The table below lists the mean nearest-neighbour distance, energy above the bulk and layer spacing of 6 sheets that contain hafnium, as calculated with LDA in VASP 6.6.1.

```
crystal,form,mean nearest-neighbour distance (Å),energy above the bulk (J/m²),layer spacing (Å)
HfSnSe2S2,2 layers,2.5621,0.186,5.8755
HfSnSeS3,2 layers,2.5417,0.187,5.8175
HfSeS,3 layers,2.5522,0.217,5.8502
HfTeS,3 layers,2.6184,0.218,6.2025
HfSe2,4 layers,2.6366,0.248,5.9926
HfTe2,3 layers,2.8407,0.321,6.5470
```

A larger layer spacing is generally accompanied by a larger mean nearest-neighbour distance in this table. Consider, as a counterexample, HfTeS and HfSe2. The layer spacing is 6.2025 Å for HfTeS and 5.9926 Å for HfSe2, whereas the mean nearest-neighbour distance is 2.6184 Å and 2.6366 Å, so the mean nearest-neighbour distance of HfTeS is smaller despite its larger layer spacing. The layer spacing is largest for HfTe2, which reaches 6.5470 Å, and smallest for HfSnSeS3, which has 5.8175 Å.